## Crystals that contain ruthenium compared by density, mean nearest-neighbour distance and formation energy

The table lists density, mean nearest-neighbour distance and formation energy for 8 crystals that contain ruthenium, all calculated with PBEsol in GPAW.

| crystal | density (g/cm³) | mean nearest-neighbour distance (Å) | formation energy (eV/atom) |
|---|---|---|---|
| Co6NiRuSi16 (Fm-3m) | 5.16 | 2.31 | -0.525 |
| CoPt2RuSi8 (P4mm) | 7.25 | 2.39 | -0.475 |
| YAl2Ru3 (P6/mmm) | 7.44 | 2.61 | -0.328 |
| Ti5Ru3 (P4/mmm) | 7.72 | 2.63 | -0.579 |
| Ni3Pd2RuSi3 (Amm2) | 8.67 | 2.32 | -0.616 |
| FeRuBi2O6 (C2/m) | 9.14 | 2.01 | -0.987 |
| RuMo (Amm2) | 11.37 | 2.67 | 0.166 |
| CoRu5 (P-6m2) | 12.11 | 2.58 | 0.051 |

With 2.67 Å, RuMo has the largest mean nearest-neighbour distance in the table, while FeRuBi2O6 has the smallest, 2.01 Å. The mean nearest-neighbour distance and the formation energy tend to rise together: a crystal whose mean nearest-neighbour distance is larger usually has a higher formation energy. Compare Ti5Ru3 with CoPt2RuSi8: Ti5Ru3 has the larger mean nearest-neighbour distance, 2.63 Å against 2.39 Å, and still its formation energy (-0.579 eV/atom) is lower than that of CoPt2RuSi8 (-0.475 eV/atom).